Calculated change in volume per atom and distance to the site's neighbours for point defects in crystals that contain oxygen

The numbers below are calculated, not measured. They give change in volume per atom and distance to the site's neighbours for 8 point defects in crystals that contain oxygen, from LAK runs in VASP 6.6.1.

| crystal | crystal structure | defect | change in volume (%) | mean distance to neighbours (Å) |
|---|---|---|---|---|
| TiNbPb2O6 | Pmm2 | 16.7% N | 9.90 | 2.3368 |
| NiO | R-3m | Bi-doped, −3% biaxial strain in the (0001) plane, cell of 28 atoms | 4.51 | 2.2883 |
| BaReO3 | cubic perovskite | 25% Bi | 9.32 | 2.2629 |
| SnO2 | P4_2/mnm | Si-doped, cell of 24 atoms | 6.49 | 2.2312 |
| Ti2O3 | R-3c | 25% Zr | 6.09 | 2.1645 |
| NaLiNb2O6 | R3 | Mg-doped, cell of 40 atoms | 0.08 | 2.1264 |
| Mg3ZnO4 | Pm-3m | 12.5% N | 0.40 | 2.1117 |
| SrWO4 | I4_1/a | Mo-doped, cell of 24 atoms | -0.16 | 1.7829 |

Change in volume per atom and distance to the site's neighbours tend to go together. Where the change in volume per atom is larger, the distance to the site's neighbours is usually larger too. Compare Si-doped SnO2 with Bi-doped NiO. Si-doped SnO2 has a larger change in volume per atom (6.49 % against 4.51 %). Its distance to the site's neighbours, though, is smaller: 2.2312 Å against 2.2883 Å. The largest change in volume per atom in the table belongs to TiNbPb2O6 with 16.7% N (9.90 %). The smallest belongs to Mo-doped SrWO4 (-0.16 %).